## Band gap and volume per atom of crystals of space group Cmm2

Here we have 7 crystals of space group Cmm2, and the table gives their band gap and volume per atom as we calculate them with PBE in VASP. One column is not a calculated result: the mean atomic mass, which we read off the formula.

| crystal | mean atomic mass (u) | band gap (eV) | volume per atom (Å³) |
|---|---|---|---|
| AlN | 20.5 | 3.25 | 10.67 |
| CaH8 | 5.3 | 1.09 | 14.25 |
| TiRuC4N4 | 25.3 | 0.22 | 13.71 |
| Ga2Ge2O3 | 47.5 | 0.13 | 14.56 |
| In3Sb2As | 110.5 | 0.00 | 28.16 |
| Mg3Sn2N2 | 48.3 | 0.00 | 25.83 |
| Mg2Si3N3 | 21.9 | 0.00 | 14.01 |

The table shows a clear tendency. Crystals whose mean atomic mass is higher mostly have a band gap that is smaller. Take Ga2Ge2O3 and Mg2Si3N3. The mean atomic mass of Ga2Ge2O3 is higher, 47.5 u against 21.9 u, but its band gap, 0.13 eV, is larger than that of Mg2Si3N3, 0.00 eV.